# Data set of crystals of space group Pmm2 with density of states near the Fermi level and formation energy

Each row holds one of 12 crystals of space group Pmm2, together with its density of states near the Fermi level and formation energy. The values come from PBE calculations run in GPAW.

```
crystal      DOS within 0.2 eV of the Fermi level (states/eV per atom)  formation energy (eV/atom)
NbVN2                                                              0.1                       -1.09
TaNbMo2P4                                                          0.4                       -0.83
KLaPt2Sb2                                                          0.6                       -0.74
TaWMo2P4                                                           0.4                       -0.68
CdPbSeS                                                            0.1                       -0.47
ZnGeSeS                                                            0.1                       -0.36
HfTaSiGe                                                           0.5                       -0.28
Au5PdSn2                                                           0.3                       -0.14
LuZrNbAl                                                           1.3                       -0.04
Ni3Ag2AuSn2                                                        0.6                       -0.01
GeSn2Pb                                                            0.2                        0.12
TaSi3SnC3                                                          0.3                        0.31
```

Sorting the entries by formation energy does not put them in any recognisable order of density of states near the Fermi level. Averaged over the 4 crystals that contain tin, the formation energy is 0.07 eV/atom, against -0.56 eV/atom for the rest.

Not all of the crystals here are known to be makeable, and calculations like these cannot show it. Some exist only on paper.